### Exercise: minimum direct gap and surface energy of films that contain zinc

Each row of the table is one of 7 films that contain zinc. The columns give minimum direct gap and surface energy, calculated with HSE06 and the program VASP.

| crystal | crystal structure | film | minimum direct gap (eV) | surface energy (J/m²) |
|---|---|---|---|---|
| Sr2ZnBiP(010) | P2_1/m | 6.7 Å | 1.18 | 0.7 |
| MgZn2P2(11-20) | P-3m1 | 5.9 Å | 1.31 | 0.9 |
| Zn4CdTeSe4(11-20) | R3m | 6.1 Å | 2.63 | 0.3 |
| Zn3HgS4(11-20) | P3m1 | 9.6 Å | 2.68 | 0.3 |
| ZnGeO3(001) | Pnma | 7.5 Å | 3.18 | 1.2 |
| ZrZnN2(11-20) | P3m1 | 9.8 Å | 3.31 | 1.5 |
| Ta2ZnO6(001) | P4_2/mnm | 9.2 Å | 4.65 | 1.8 |

The minimum direct gap ranges from 1.18 eV for Sr2ZnBiP(010) to 4.65 eV for Ta2ZnO6(001). So Ta2ZnO6(001) has the largest value, and Sr2ZnBiP(010) has the smallest. There is a general trend between the surface energy and the minimum direct gap. It is not strict, but a higher surface energy mostly means a larger minimum direct gap. MgZn2P2(11-20) and Zn3HgS4(11-20) run against this tendency. Although MgZn2P2(11-20) has the higher surface energy (0.9 J/m², compared with 0.3 J/m² for Zn3HgS4(11-20)), its minimum direct gap of 1.31 eV is smaller than the 2.68 eV of Zn3HgS4(11-20).